# Exercise: band gap, density and volume per atom for a set of crystals that contain tellurium

For this exercise, the band gap, density and volume per atom of 20 crystals that contain tellurium were calculated with r2SCAN, using the unnamed plane-wave code, and collected in the table below. The mean atomic mass needed no calculation of the kind described above, since it followed from the formula alone.

```
crystal          structure  band gap (eV)  density (g/cm³)  volume per atom (Å³)  mean atomic mass (u)
BaTe             rock salt           2.00             4.99                44.045                132.47
LiIn2CuTe4             I-4           1.01             5.31                31.670                101.32
LuTe               WC type           0.00             9.09                27.637                151.28
Al2TeSeS                Cc           3.04             3.56                27.320                 58.52
Li4Nb3Mn3Te2O16         Cm           0.91             4.72                12.337                 35.09
Ni3Te2              P2_1/m           0.00             8.27                17.328                 86.26
Cd2Hg2Te3Se           Pmmm           0.00             8.35                27.028                135.97
CdHgTeS             P4/mmm           0.00             7.96                24.636                118.16
ZnCdHgTe3             P3m1           0.49             6.37                33.051                126.86
NaBiTe2               R-3m           1.41             6.13                33.018                121.79
ZrSnTe              P4/nmm           0.00             7.61                24.552                112.51
Zn4Te3Se                Pm           1.33             5.55                27.074                 90.41
Zn4CdTeSe4             R3m           0.24             5.44                24.971                 81.74
HgSn2Pb3Te6           C2/m           0.00             7.69                32.857                152.10
NaSc2AgTeSe3          Pmmm           0.00             5.34                22.737                 73.16
Hg5TeSe3S             Imm2           0.00             7.76                29.953                139.95
NaSc2CuTe4          P4/mmm           0.00             5.55                25.665                 85.86
MgCd2TeO6            Fm-3m           0.64             6.73                11.668                 47.27
Ag3TeC3S2N3             Cm           2.47             3.32                24.733                 49.45
ZnInAsTe               R3m           0.62             5.56                28.600                 95.68
```

Reading down the column, we found the highest density for LuTe (9.09 g/cm³) and the lowest density for Ag3TeC3S2N3 (3.32 g/cm³). Crystals with a higher density mostly had a smaller band gap, though the tendency was not strict. One exception was MgCd2TeO6. Its density of 6.73 g/cm³ was higher than the 5.34 g/cm³ of NaSc2AgTeSe3, but its band gap of 0.64 eV was larger than the 0.00 eV of NaSc2AgTeSe3. We split the table into the 5 crystals that contain mercury and the others. The mean density was 7.63 g/cm³ for the first group and 5.81 g/cm³ for the second.